## Calculated band gap, surface energy and density of states near the Fermi level of films that contain indium

The following table contains 13 films that contain indium. For each, the band gap, surface energy and density of states near the Fermi level were computed with PBEsol in the unnamed code.

```
crystal           crystal structure    film  band gap (eV)  surface energy (J/m²)  DOS within 0.2 eV of the Fermi level (states/eV per atom)
Ti2In5(100)                  P4/mbm   5.0 Å            0.0                   1.32                                                      1.429
V2In(100)                    I4/mmm   4.7 Å            0.0                   2.10                                                      0.925
Ti2InC(11-20)              P6_3/mmc   4.7 Å            0.0                   2.39                                                      0.857
ThInNi(10-10)                 P-62m  12.5 Å            0.0                   1.57                                                      0.734
Ti3In3Ir2(10-10)              P-62m  12.6 Å            0.0                   1.99                                                      0.590
Zr2InC(10-10)              P6_3/mmc  14.4 Å            0.0                   2.39                                                      0.537
In2Ag(100)                   I4/mcm  13.6 Å            0.0                   0.76                                                      0.441
InSb(100)                     I-4m2   5.8 Å            0.0                   0.25                                                      0.379
GaInTe2(11-20)                 R-3m   8.5 Å            0.0                   0.30                                                      0.368
InBiSbAs(11-20)                 R3m   4.1 Å            0.0                   0.30                                                      0.363
In2Te(010)                     C2/m  10.9 Å            0.0                   0.35                                                      0.352
GaInSb2(010)                     Cm   8.6 Å            0.0                   0.46                                                      0.344
GaIn3Te4(010)                   P-1  13.9 Å            0.0                   0.36                                                      0.262
```

The mean surface energy is 0.34 J/m² for the 3 crystals that contain tellurium and 1.35 J/m² for all other crystals in the table. As a rule, the crystals whose density of states near the Fermi level is higher are also those whose surface energy is higher. The tendency is not without exceptions.

One departure from the trend concerns Ti2In5(100) and Zr2InC(10-10). With a density of states near the Fermi level of 1.429 states/eV per atom, Ti2In5(100) lies above Zr2InC(10-10) at 0.537 states/eV per atom, but its surface energy, 1.32 J/m², is lower than that of Zr2InC(10-10), 2.39 J/m². The comparison of InSb(100) with GaInSb2(010) gives a further counterexample. Here InSb(100) has the higher density of states near the Fermi level (0.379 states/eV per atom versus 0.344 states/eV per atom), and its surface energy, at 0.25 J/m², is nevertheless lower than the value of 0.46 J/m² for GaInSb2(010).